For 11 point defects in crystals that contain sodium, the distance to the site's neighbours and change in volume per atom below were calculated with PET-MAD-S 1.6 using UPET 0.3.1.

| crystal | crystal structure | defect | mean distance to neighbours (Å) | change in volume (%) |
|---|---|---|---|---|
| NaCuAs | P6_3/mmc | Zr-doped, cell of 24 atoms | 2.9640 | -6.46 |
| NaYS2 | R-3m | Cd-doped, cell of 28 atoms | 2.8056 | -2.20 |
| Na2Ge2Se5 | Cmcm | P-doped, cell of 36 atoms | 2.2071 | -0.66 |
| NaBi | P4/mmm | Cd-doped, cell of 32 atoms | 3.4148 | -0.49 |
| NaNbO3 | R3c | Li-doped, cell of 40 atoms | 2.2641 | -0.77 |
| NaBi2 | cubic Laves | 12.5% K | 4.0620 | 0.99 |
| NaLiAg2Cl4 | Pmm2 | Cd-doped, cell of 32 atoms | 2.6698 | 1.20 |
| NaGe3P3 | Pmc2_1 | S-doped, cell of 28 atoms | 2.3815 | 0.25 |
| Na4CaCS | P-6m2 | P-doped, cell of 28 atoms | 2.8627 | 1.11 |
| NaLiTa2O6 | R3 | Nb-doped, cell of 40 atoms | 1.9980 | 0.07 |
| NaHF2 | I4/mcm | Ca-doped, cell of 32 atoms | 2.3804 | 2.19 |

The largest distance to the site's neighbours belongs to NaBi2 with 12.5% K (4.0620 Å), the smallest distance to the site's neighbours to Nb-doped NaLiTa2O6 (1.9980 Å). The change in volume per atom shows no clear dependence on the distance to the site's neighbours in these data.